Defect formation energy and density of states near the Fermi level for a set of point defects in crystals that contain germanium

Each row is one of 7 point defects in crystals that contain germanium. The columns give the defect formation energy and density of states near the Fermi level. These are calculated values, obtained with PBEsol in the unnamed code.

| crystal | crystal structure | defect | defect formation energy (eV) | DOS within 0.4 eV of the Fermi level (states/eV per atom) |
|---|---|---|---|---|
| Ti4Si3Ge | P2/m | Si vacancy (site 1 of 3), cell of 31 atoms | 2.4 | 0.661 |
| Ti5Ge3N | P6_3/mcm | N-on-Ge antisite, cell of 36 atoms | 1.2 | 0.601 |
| RhGe | Pnma | Rh-on-Ge antisite, cell of 32 atoms | 4.2 | 0.531 |
| Pt8Si5Ge3 | Cm | Ge-on-Pt antisite (site 5 of 6), cell of 32 atoms | 3.0 | 0.289 |
| Cu3Ge | P6_3/mmc | Ge vacancy, cell of 23 atoms | 1.2 | 0.276 |
| Si3GeC2 | Cmc2_1 | Ge-on-Si antisite (site 2 of 3), cell of 24 atoms | 0.8 | 0.177 |
| Si2GeC | P-4m2 | C-on-Ge antisite, cell of 32 atoms | -0.7 | 0.168 |

Sorting by defect formation energy roughly sorts by density of states near the Fermi level too. Crystals with a higher defect formation energy mostly have a higher density of states near the Fermi level. The Rh-on-Ge antisite in RhGe is an exception. Its defect formation energy is higher than that of the Si vacancy in Ti4Si3Ge (4.2 eV against 2.4 eV). Yet its density of states near the Fermi level is lower: 0.531 states/eV per atom against 0.661 states/eV per atom.

The Ge-on-Pt antisite in Pt8Si5Ge3 and the N-on-Ge antisite in Ti5Ge3N also break the trend. Defect formation energy: 3.0 eV for the Ge-on-Pt antisite in Pt8Si5Ge3, 1.2 eV for the N-on-Ge antisite in Ti5Ge3N. Density of states near the Fermi level: 0.289 states/eV per atom for the Ge-on-Pt antisite in Pt8Si5Ge3, 0.601 states/eV per atom for the N-on-Ge antisite in Ti5Ge3N. So the Ge-on-Pt antisite in Pt8Si5Ge3 has the higher defect formation energy but the lower density of states near the Fermi level. The Si vacancy in Ti4Si3Ge has the highest density of states near the Fermi level in the table, 0.661 states/eV per atom. The C-on-Ge antisite in Si2GeC has the lowest density of states near the Fermi level, 0.168 states/eV per atom. Each defect is neutral. The reference for added or removed atoms is the pure element.